## Computed maximum gap near the Fermi level and defect formation energy of selected point defects in crystals that contain indium

Unnamed-code calculations at the r2SCAN level gave the maximum gap near the Fermi level and defect formation energy of 9 point defects in crystals that contain indium shown in the table.

```
crystal    crystal structure                                             defect  max. gap near the Fermi level (eV)  defect formation energy (eV)
InHO2                 Pmn2_1          O vacancy (site 2 of 2), cell of 31 atoms                               1.998                           4.5
MgIn2O4               spinel                        O vacancy, cell of 27 atoms                               1.341                           4.8
YSc4InN6                  C2  In-on-Sc antisite (site 1 of 4), cell of 36 atoms                               1.351                           4.6
MgIn2S4               spinel                In-on-Mg antisite, cell of 28 atoms                               1.939                           2.7
Al4GaInN6                 Cm                  Ga interstitial, cell of 25 atoms                               0.941                           8.5
In6As5P                   Cm         In vacancy (site 3 of 6), cell of 35 atoms                               0.283                           3.9
YScInN3                 P3m1                 Y-on-Sc antisite, cell of 24 atoms                               1.514                           0.4
AlGaIn2N4                 Pm          N vacancy (site 3 of 4), cell of 31 atoms                               2.158                           3.0
InP              zinc blende                  Cu interstitial, cell of 33 atoms                               0.876                           2.0
```

The N vacancy in AlGaIn2N4 has the largest maximum gap near the Fermi level (2.158 eV) and the In vacancy in In6As5P the smallest (0.283 eV). No clear relation between the defect formation energy and the maximum gap near the Fermi level can be seen in this table. The defect energies refer to neutral defects, with atoms exchanged with the pure elements.